This table gives calculated values, not measured ones: the effective electron mass, band gap, volume per atom and density of 8 crystals that contain aluminium, obtained with PBE in VASP 6.6.1.

<table>
<tr><th>crystal</th><th>structure</th><th>electron mass (mₑ)</th><th>band gap (eV)</th><th>volume per atom (Å³)</th><th>density (g/cm³)</th></tr>
<tr><td>AlGa2TlP4</td><td>Pm</td><td>0.095</td><td>0.699</td><td>22.51</td><td>4.6</td></tr>
<tr><td>Sc6AlInN8</td><td>Pmmm</td><td>0.268</td><td>0.521</td><td>11.40</td><td>4.8</td></tr>
<tr><td>Y4AlGa3N8</td><td>P-4</td><td>0.301</td><td>1.927</td><td>14.27</td><td>5.1</td></tr>
<tr><td>Sr2AlIn3S8</td><td>Pm</td><td>0.311</td><td>2.404</td><td>26.18</td><td>3.6</td></tr>
<tr><td>Sc2Al3InN6</td><td>P1</td><td>0.372</td><td>2.712</td><td>12.66</td><td>4.0</td></tr>
<tr><td>LuAl3O6</td><td>R-3</td><td>0.389</td><td>4.688</td><td>9.90</td><td>5.9</td></tr>
<tr><td>ScAlGaN3</td><td>Imm2</td><td>0.507</td><td>1.640</td><td>10.00</td><td>5.1</td></tr>
<tr><td>La2AlGaO6</td><td>P4/mmm</td><td>0.614</td><td>3.409</td><td>11.54</td><td>6.8</td></tr>
</table>

Ranking the crystals by effective electron mass and by band gap gives broadly similar orders, with a larger effective electron mass usually meaning a larger band gap. ScAlGaN3 departs from this tendency: its effective electron mass is larger than that of Sr2AlIn3S8 (0.507 mₑ against 0.311 mₑ), yet its band gap is smaller (1.640 eV against 2.404 eV). The largest effective electron mass belongs to La2AlGaO6 (0.614 mₑ), the smallest to AlGa2TlP4 (0.095 mₑ).

The band gaps from PBE tend to be smaller than the measured gaps. With PBE, calculated volumes are usually a little too large, so the densities are a little too low.